For 13 crystals that contain indium, shear modulus and volume per atom were computed at the PET-OMAD-S level with UPET, as listed below.

| crystal | structure | shear modulus (GPa) | volume per atom (Å³) |
|---|---|---|---|
| ScInN2 | Pmc2_1 | 42 | 14.8 |
| GaIn3As3N | Pm | 30 | 23.2 |
| In3Au2Sn | R3m | 12 | 23.6 |
| InAg | P6/mmm | 22 | 22.1 |
| Y2ScInN4 | R3m | 100 | 13.0 |
| GaInTeS | Pmn2_1 | 18 | 25.3 |
| AlGa2In2Sb5 | C222_1 | 23 | 31.0 |
| In3SbP2 | C222_1 | 26 | 28.1 |
| Al2In3AsP2N2 | Pm | 37 | 19.4 |
| InTlSeS | P4/mmm | 15 | 24.0 |
| InCuAgPd | P3m1 | 31 | 16.2 |
| InAuO2 | P6_3/mmc | 39 | 14.6 |
| In2BBi2P | I-4m2 | 19 | 27.4 |

The volume per atom is largest for AlGa2In2Sb5 at 31.0 Å³ and smallest for Y2ScInN4 at 13.0 Å³. As a rule, the entries with larger volumes per atom show lower shear moduli. The trend breaks for AlGa2In2Sb5 and In3Au2Sn. Although the volume per atom of AlGa2In2Sb5 is larger, at 31.0 Å³ against 23.6 Å³, its shear modulus of 23 GPa is higher than the 12 GPa of In3Au2Sn. 3 entries contain gallium. Their volume per atom averages 26.5 Å³, compared with 20.3 Å³ for the others.